Mean nearest-neighbour distance and net spin moment per atom across films that contain cobalt

The table below lists the mean nearest-neighbour distance and net spin moment per atom of 10 films that contain cobalt, calculated with PBE in GPAW.

```
crystal	crystal structure	film	mean nearest-neighbour distance (Å)	net moment per atom (μB)
FeCo(110)	CsCl type	6.0 Å	2.435	2.3
Co2Rh(10-10)	CdI2 type	4.5 Å	2.423	1.5
Co2Ag(111)	–	7 Å, Co at the surface	2.714	1.2
CoCu(11-20)	R-3m	7.5 Å	2.413	0.9
CoNiF4(010)	Cmmm	6.7 Å	1.998	0.8
CoCu2(001)	I4/mmm	5.6 Å	2.497	0.5
CoCu2Ag(110)	P4/mmm	7.6 Å	2.500	0.4
Al2Co3Si(100)	–	8 Å, Si at the surface	2.403	0.3
Al2CoNi(110)	P4/mmm	8.2 Å	2.443	0.1
CaCo2P2(100)	I4/mmm	3.9 Å	2.227	0.0
```

The net spin moment per atom is largest for FeCo(110), where it reaches 2.3 μB, and smallest for CaCo2P2(100), where it comes to 0.0 μB. In this table, the mean nearest-neighbour distance and the net spin moment per atom show no clear relation to each other. Compare FeCo(110) with CoCu(11-20): their mean nearest-neighbour distance is almost the same, 2.435 Å against 2.413 Å, while their net spin moment per atom stands well apart, 2.3 μB against 0.9 μB.